## Crystals that contain lutetium: mean nearest-neighbour distance and band gap

The table lists mean nearest-neighbour distance and band gap for 19 crystals that contain lutetium, calculated with r2SCAN in the unnamed plane-wave code.

| crystal | structure | mean nearest-neighbour distance (Å) | band gap (eV) |
|---|---|---|---|
| LiLu | CsCl type | 3.139 | 0.00 |
| LuAg | CsCl type | 3.063 | 0.00 |
| Lu3ZrTe4 | Pm-3m | 2.993 | 0.00 |
| Lu3Ru2 | P6_3/m | 2.758 | 0.00 |
| Lu2Ga8Fe | P4/mmm | 2.699 | 0.00 |
| Lu2Ga8Co | P4/mmm | 2.698 | 0.00 |
| LuGa5Co | P4/mmm | 2.571 | 0.00 |
| Lu2Ni3Si5 | Ibam | 2.366 | 0.00 |
| Lu2SO2 | Ima2 | 2.297 | 2.72 |
| LuRu3C | Pm-3m | 2.223 | 0.00 |
| Ba2LuSbO6 | Fm-3m | 2.206 | 4.40 |
| Lu2Sc2Ga2InN7 | Imm2 | 2.200 | 1.43 |
| LuYO3 | Cm | 2.198 | 4.36 |
| LaLuSc2O6 | I-42m | 2.121 | 3.93 |
| Lu2TaN3O | Immm | 2.035 | 0.55 |
| LuAlIn2O6 | R3 | 2.001 | 3.11 |
| LuTa2InO8 | P2 | 1.964 | 4.20 |
| LuAlGa2O6 | Cm | 1.860 | 3.14 |
| LuYAl6O12 | P1 | 1.824 | 4.76 |

A larger band gap tends to go with a smaller mean nearest-neighbour distance. Ba2LuSbO6 and LuAlIn2O6 break the pattern. The band gap of Ba2LuSbO6 is larger (4.40 eV against 3.11 eV), but its mean nearest-neighbour distance is larger (2.206 Å against 2.001 Å).

LuYO3 likewise runs against the trend. Its band gap of 4.36 eV is larger than the 3.14 eV of LuAlGa2O6, while its mean nearest-neighbour distance of 2.198 Å is larger than the 1.860 Å of LuAlGa2O6. Of all entries, LiLu has the largest mean nearest-neighbour distance (3.139 Å) and LuYAl6O12 the smallest (1.824 Å).

Such calculations say nothing about whether every one of these crystals can be made, and some have been described only on paper.